Collected here are 10 crystals of space group P4/mmm together with their volume per atom, formation energy, density and elastic constant C33, as calculated in UPET with PET-OMat-S.

| crystal | volume per atom (Å³) | formation energy (eV/atom) | density (g/cm³) | C33 (GPa) |
|---|---|---|---|---|
| SrHfSb6 | 27.306 | -0.19 | 7.576 | 70.56 |
| BaGa4Ag3 | 22.845 | -0.19 | 6.722 | 83.60 |
| MnCo7 | 11.049 | 0.04 | 8.782 | 172.62 |
| NiPd | 13.173 | 0.02 | 10.407 | 211.54 |
| TiTaAl2Co4 | 12.665 | -0.46 | 8.498 | 255.38 |
| Ni9PtRu2 | 11.775 | 0.07 | 10.876 | 274.08 |
| Ti2TaRu4W | 15.100 | -0.35 | 11.887 | 301.12 |
| MnFe3Pt2 | 12.766 | -0.11 | 13.282 | 317.66 |
| Ta5Mo3 | 17.181 | -0.16 | 14.408 | 320.54 |
| CuRu7 | 13.955 | 0.50 | 11.469 | 356.35 |

The elastic constant C33 and the density largely go together: a higher elastic constant C33 usually comes with a higher density. CuRu7 and MnFe3Pt2 provide a counterexample. The elastic constant C33 of CuRu7 is higher (356.35 GPa against 317.66 GPa), but the density of CuRu7 is lower (11.469 g/cm³ against 13.282 g/cm³). The 3 crystals that contain ruthenium have a mean elastic constant C33 of 310.52 GPa, against 204.56 GPa for the others. The elastic constant C33 ranges from 70.56 GPa for SrHfSb6 up to 356.35 GPa for CuRu7.